Below are elastic constant C13, elastic constant C11 and shear modulus of 18 crystals that contain iron. None of the values is measured. They were computed in SevenNet with SevenNet-l3i5.

| crystal | structure | C13 (GPa) | C11 (GPa) | shear modulus (GPa) |
|---|---|---|---|---|
| FeW3B8 | P3m1 | 220.0 | 475.7 | 110 |
| Sr3ZnFe2O6 | P4/mmm | 33.6 | 189.8 | 49 |
| Sr2Fe2O5 | P4/mmm | 69.3 | 225.1 | 55 |
| Fe2BiP | P-6m2 | 57.4 | 141.9 | 30 |
| ScTaFeRu | P4mm | 102.9 | 263.3 | 45 |
| Fe5Co4Pt | P4/mmm | 193.8 | 286.8 | 84 |
| V2FeRu | P4/mmm | 237.8 | 362.3 | 53 |
| Fe4Co3 | R3 | 174.6 | 390.7 | 65 |
| FeNiIr2 | P-6m2 | 216.0 | 473.0 | 95 |
| FeRhSi | P-62m | 143.8 | 252.7 | 46 |
| MnFeNi | I4mm | 331.2 | 566.2 | 105 |
| V2MnFe | P4/mmm | 201.0 | 333.0 | 41 |
| Sr3Fe2NiO6 | P4/mmm | 41.8 | 168.8 | 48 |
| InFeO3 | R3c | 113.4 | 275.6 | 61 |
| Fe2Ni5Pt | P4/mmm | 153.4 | 279.8 | 69 |
| MnFe2 | CdI2 type | 82.1 | 334.1 | 57 |
| FeCo2Si6 | P-3m1 | 154.8 | 224.2 | 23 |
| MnFeNi | P3m1 | 103.2 | 362.4 | 113 |

MnFeNi (P3m1) has the highest shear modulus in the table: 113 GPa. FeCo2Si6 has the lowest: 23 GPa. Sorting by shear modulus roughly sorts by elastic constant C11 too. The crystals with a higher shear modulus mostly show a higher elastic constant C11.

The trend fails for Sr2Fe2O5 and V2MnFe. By shear modulus, Sr2Fe2O5 is ahead: 55 GPa against 41 GPa. By elastic constant C11, the result is lower for Sr2Fe2O5: 225.1 GPa against 333.0 GPa. Split the table by whether the crystals contain nickel. The 5 that do average 86 GPa in shear modulus. The rest average 55 GPa. Not all of these crystals are known to be makeable. The calculations do not settle this. Some exist only on paper.